# Crystals that contain titanium and their density of states near the Fermi level and volume per atom

The density of states near the Fermi level and volume per atom given here for 16 crystals that contain titanium are calculated values, obtained with PBEsol in GPAW 26.7.0.

\begin{tabular}{lrrr}
\hline
crystal & structure & DOS within 0.2 eV of the Fermi level (states/eV per atom) & volume per atom (Å³) \\
\hline
Ti2Ta3C5 & C2/m & 0.3 & 10.59 \\
Ti3N2 & R-3c & 0.4 & 10.95 \\
Zr3TiN4 & P4/mmm & 0.4 & 11.22 \\
TiMoH & Amm2 & 0.7 & 11.34 \\
Ti2SiC & P-6m2 & 0.4 & 12.90 \\
Ti2CoCu & Pm & 0.9 & 13.23 \\
Ti4ZnPbC2 & P-6m2 & 0.5 & 14.30 \\
HfTiMo2Si4 & Pmm2 & 0.4 & 15.14 \\
TiTaIrMo & F-43m & 0.3 & 15.40 \\
HfTi3Si2Ge2 & Pm & 0.3 & 15.70 \\
HfTiSi2 & P2\_1/m & 0.3 & 15.74 \\
HfTiSiGe & Pmm2 & 0.5 & 16.33 \\
TiTa & WC type & 1.4 & 17.41 \\
HfTi & Pmm2 & 0.9 & 19.12 \\
BaTiS3 & cubic perovskite & 0.3 & 21.64 \\
Ca3TiAs2C & P-6m2 & 0.6 & 22.35 \\
\hline
\end{tabular}

The volume per atom shows no clear dependence on the density of states near the Fermi level among these crystals. Among the crystals listed, Ca3TiAs2C has the largest volume per atom, at 22.35 Å³, and Ti2Ta3C5 the smallest, at 10.59 Å³.

Some of these crystals exist only on paper, and calculations of this kind do not reveal whether all of them can be made.